This entry recorded the bulk modulus, longitudinal speed of sound and Debye temperature of 10 crystals that contain silicon. All values were calculated at the PET-OMat-S level with UPET 0.3.1.

| crystal | bulk modulus (GPa) | longitudinal speed of sound (km/s) | elastic Debye temperature (K) |
|---|---|---|---|
| HfTi2WSi4 (Pm) | 164.2 | 6.11 | 467 |
| Co4RuSi10 (C2/m) | 156.9 | 6.78 | 485 |
| Zn4SiGe2SnN8 (P1) | 155.9 | 6.91 | 570 |
| Al8Si5B (R-3m) | 66.8 | 6.10 | 275 |
| Zr3Si3N8 (R3) | 147.5 | 7.28 | 576 |
| Si4C (C2/m) | 110.5 | 8.94 | 692 |
| Ni2Pd2Si3Ge (Pm) | 141.8 | 5.42 | 372 |
| Ru4Si3Ge (Pm) | 207.1 | 6.35 | 471 |
| HfSi5N8 (R-3m) | 248.0 | 9.61 | 926 |
| Cr2Co2SiGe (P-3m1) | 170.1 | 5.75 | 412 |

Crystals with a higher Debye temperature tended to have a higher longitudinal speed of sound as well. An exception was Ni2Pd2Si3Ge: its Debye temperature of 372 K was higher than the 275 K of Al8Si5B, yet its longitudinal speed of sound, 5.42 km/s, was lower than that of Al8Si5B, 6.10 km/s. No crystal in the table exceeded HfSi5N8 in longitudinal speed of sound, which came to 9.61 km/s, and none fell below Ni2Pd2Si3Ge, at 5.42 km/s.

Calculations of this kind did not show whether all of these crystals can be made, and some of them exist only on paper.